We ran LDA calculations in CP2K for 7 films that contain germanium and report their surface energy relative to the bulk and H2, ionisation energy and band gap in the following table.

```json
[
  {"crystal": "SiGe2Sn(110)", "crystal structure": "I-42d", "film": "8.4 Å, H-capped", "surface energy against bulk and H2 (J/m²)": 0.172, "ionisation energy (eV)": 4.38, "band gap (eV)": 1.178},
  {"crystal": "GeSn(100)", "crystal structure": "Pmma", "film": "4.3 Å, H-capped", "surface energy against bulk and H2 (J/m²)": 0.199, "ionisation energy (eV)": 4.74, "band gap (eV)": 1.577},
  {"crystal": "Si3Ge(100)", "crystal structure": "Fmm2", "film": "11.7 Å, H-capped", "surface energy against bulk and H2 (J/m²)": 0.065, "ionisation energy (eV)": 4.39, "band gap (eV)": 0.799},
  {"crystal": "Si2Ge3Sn(010)", "crystal structure": "Imm2", "film": "18.0 Å, H-capped", "surface energy against bulk and H2 (J/m²)": 0.088, "ionisation energy (eV)": 3.98, "band gap (eV)": 0.504},
  {"crystal": "SiGe(110)", "crystal structure": "zinc blende", "film": "11.8 Å, H-capped", "surface energy against bulk and H2 (J/m²)": 0.062, "ionisation energy (eV)": 4.27, "band gap (eV)": 0.942},
  {"crystal": "SiGe5(100)", "crystal structure": "Imm2", "film": "6.0 Å, H-capped", "surface energy against bulk and H2 (J/m²)": 0.138, "ionisation energy (eV)": 4.30, "band gap (eV)": 1.494},
  {"crystal": "SiGe4(100)", "crystal structure": "C2/m", "film": "17.1 Å, H-capped", "surface energy against bulk and H2 (J/m²)": 0.181, "ionisation energy (eV)": 4.27, "band gap (eV)": 0.799}
]
```

In most cases, the crystal with the larger band gap also has the higher ionisation energy. Against the tendency, the ionisation energy of SiGe5(100) is lower than that of Si3Ge(100) (4.30 eV against 4.39 eV), even though SiGe5(100) has the larger band gap (1.494 eV against 0.799 eV). Of all entries, GeSn(100) has the highest ionisation energy (4.74 eV), while Si2Ge3Sn(010) has the lowest (3.98 eV).